Using GPAW 26.7.0 with PBEsol, the mean nearest-neighbour distance and formation energy were calculated for 14 crystals that contain niobium, and the table below presents them side by side.

```
crystal             mean nearest-neighbour distance (Å)  formation energy (eV/atom)
HfNbO4 (Cmmm)                                     2.044                       -2.99
TaNbO4 (P2_1/c)                                   2.010                       -2.64
Ba2NbSbO6 (P4/mmm)                                2.220                       -2.48
ScNbPb2O6 (P4/mmm)                                2.133                       -2.32
NbRuO4 (I-4m2)                                    1.988                       -1.81
HfNbCl6 (Fm-3m)                                   2.423                       -1.38
TaNbP2 (Pmm2)                                     2.521                       -1.07
Nb4VC2N3 (P-6m2)                                  2.179                       -0.89
NbVCN (P-6m2)                                     2.034                       -0.75
Nb2MoSi6 (C222)                                   2.550                       -0.62
TaNbP2 (P3m1)                                     2.401                       -0.15
TaNbW2Mo4 (R-3m)                                  2.738                       -0.12
NbCo4Mo (F-43m)                                   2.463                       -0.09
Ti2Nb2Cu5Ag (P4mm)                                2.614                        0.03
```

The two ends of the table in formation energy are Ti2Nb2Cu5Ag, with 0.03 eV/atom, and HfNbO4, with -2.99 eV/atom, the former having the highest formation energy and the latter the lowest formation energy. If we order the crystals by mean nearest-neighbour distance, we see that those with a larger mean nearest-neighbour distance mostly also have a higher formation energy, though not in every case.

Ba2NbSbO6 and NbVCN run against this tendency. Ba2NbSbO6 has the larger mean nearest-neighbour distance (2.220 Å against 2.034 Å), while its formation energy of -2.48 eV/atom is lower than the -0.75 eV/atom of NbVCN. A close similarity in mean nearest-neighbour distance does not guarantee one in formation energy. HfNbCl6 (2.423 Å) and TaNbP2 (P3m1) (2.401 Å) are a case in point, with a formation energy of -1.38 eV/atom and -0.15 eV/atom. The 5 crystals that contain oxygen have a mean formation energy of -2.45 eV/atom, compared with -0.56 eV/atom for the remaining ones.